### The distance to the site's neighbours and change in volume per atom of point defects in crystals that contain aluminium

The table lists the distance to the site's neighbours and change in volume per atom of 15 point defects in crystals that contain aluminium. All values were calculated with PBEsol in VASP.

| crystal | crystal structure | defect | mean distance to neighbours (Å) | change in volume (%) |
|---|---|---|---|---|
| ZnAl | WC type | In-doped, cell of 36 atoms | 2.880 | 1.61 |
| AlIn2As3 | I-4m2 | 6.67% Te | 2.807 | 2.51 |
| Al6Ag | C2/m | Cu-doped, cell of 28 atoms | 2.795 | −1.44 |
| AlPt3 | P4/mbm | 12.5% Sn | 2.780 | 1.29 |
| Al3BAs4 | Amm2 | Ge-doped, cell of 32 atoms | 2.578 | 3.15 |
| Al2CoRu | I4/mmm | 25% Pt | 2.573 | 0.80 |
| Y2Sc3Al2N7 | R3m | 4.76% Si | 2.476 | 3.14 |
| Al4SnO8 | C2/m | 25% Pb | 2.354 | 13.59 |
| Al2B3As5 | R3m | S-doped, cell of 30 atoms | 2.351 | 0.27 |
| AlGa2As2N | I-4m2 | Zn-doped, cell of 30 atoms | 2.175 | −0.37 |
| AlGaIn4N6 | P3m1 | O-doped, cell of 36 atoms | 2.136 | 0.44 |
| MgAl2O4 | Imma | 6.25% F | 2.116 | 2.96 |
| GaAlN2 | P3m1 | O-doped, cell of 32 atoms | 1.986 | 1.14 |
| AlN | wurtzite | 5.56% O | 1.948 | 0.88 |
| AlGaO3 | P2_1 | 16.7% N | 1.888 | 3.59 |

The distance to the site's neighbours ranges from 1.888 Å for AlGaO3 with 16.7% N to 2.880 Å for In-doped ZnAl. The data give no clear trend between the distance to the site's neighbours and the change in volume per atom. The distance to the site's neighbours averages 2.046 Å over the 4 crystals that contain gallium. Over the rest it averages 2.514 Å. The distance to the site's neighbours is almost equal for Al4SnO8 with 25% Pb (2.354 Å) and S-doped Al2B3As5 (2.351 Å). The change in volume per atom, however, is 13.59 % for Al4SnO8 with 25% Pb and 0.27 % for S-doped Al2B3As5.